We use SevenNet 0.13.0 to calculate, with SevenNet-l3i5, the mean nearest-neighbour distance, formation energy and maximum zone-centre phonon frequency without LO shift of 9 crystals that contain gallium. The table collects the results. The column of mean atomic mass needs no calculation. We read it off the formula.

```json
[
  {"crystal": "ScAl2GaO6", "structure": "R3", "mean nearest-neighbour distance (Å)": 1.92, "formation energy (eV/atom)": -2.81, "max. phonon at Γ, no LO shift (cm⁻¹)": 684.89, "mean atomic mass (u)": 26.46},
  {"crystal": "Ga2Si2O7", "structure": "C2/m", "mean nearest-neighbour distance (Å)": 1.69, "formation energy (eV/atom)": -2.29, "max. phonon at Γ, no LO shift (cm⁻¹)": 1191.50, "mean atomic mass (u)": 27.96},
  {"crystal": "Ga2SiGeO7", "structure": "Cm", "mean nearest-neighbour distance (Å)": 1.73, "formation energy (eV/atom)": -1.99, "max. phonon at Γ, no LO shift (cm⁻¹)": 1007.67, "mean atomic mass (u)": 32.01},
  {"crystal": "GaCuF4", "structure": "R-3m", "mean nearest-neighbour distance (Å)": 2.07, "formation energy (eV/atom)": -1.89, "max. phonon at Γ, no LO shift (cm⁻¹)": 435.58, "mean atomic mass (u)": 34.88},
  {"crystal": "YSc4GaN6", "structure": "C2", "mean nearest-neighbour distance (Å)": 2.22, "formation energy (eV/atom)": -1.54, "max. phonon at Γ, no LO shift (cm⁻¹)": 639.67, "mean atomic mass (u)": 35.21},
  {"crystal": "YGaN2", "structure": "Pmc2_1", "mean nearest-neighbour distance (Å)": 2.05, "formation energy (eV/atom)": -0.92, "max. phonon at Γ, no LO shift (cm⁻¹)": 614.91, "mean atomic mass (u)": 46.66},
  {"crystal": "La2AlGaO6", "structure": "I4/m", "mean nearest-neighbour distance (Å)": 2.04, "formation energy (eV/atom)": -2.99, "max. phonon at Γ, no LO shift (cm⁻¹)": 706.55, "mean atomic mass (u)": 47.05},
  {"crystal": "Ga4As3P", "structure": "Cm", "mean nearest-neighbour distance (Å)": 2.43, "formation energy (eV/atom)": -0.35, "max. phonon at Γ, no LO shift (cm⁻¹)": 317.86, "mean atomic mass (u)": 66.83},
  {"crystal": "GaInAsP", "structure": "R3m", "mean nearest-neighbour distance (Å)": 2.46, "formation energy (eV/atom)": -0.30, "max. phonon at Γ, no LO shift (cm⁻¹)": 324.18, "mean atomic mass (u)": 72.61}
]
```

- The maximum zone-centre phonon frequency without LO shift and the mean nearest-neighbour distance mostly move in opposite directions in this table.
- Compare YSc4GaN6 and GaCuF4. The maximum zone-centre phonon frequency without LO shift of YSc4GaN6 is higher, 639.67 cm⁻¹ against 435.58 cm⁻¹, but its mean nearest-neighbour distance is larger: 2.22 Å against 2.07 Å.
- The maximum zone-centre phonon frequency without LO shift is highest for Ga2Si2O7 and lowest for Ga4As3P: 1191.50 cm⁻¹ against 317.86 cm⁻¹.

Calculations of this kind do not tell us whether all of these crystals can be made. Some of them exist only on paper.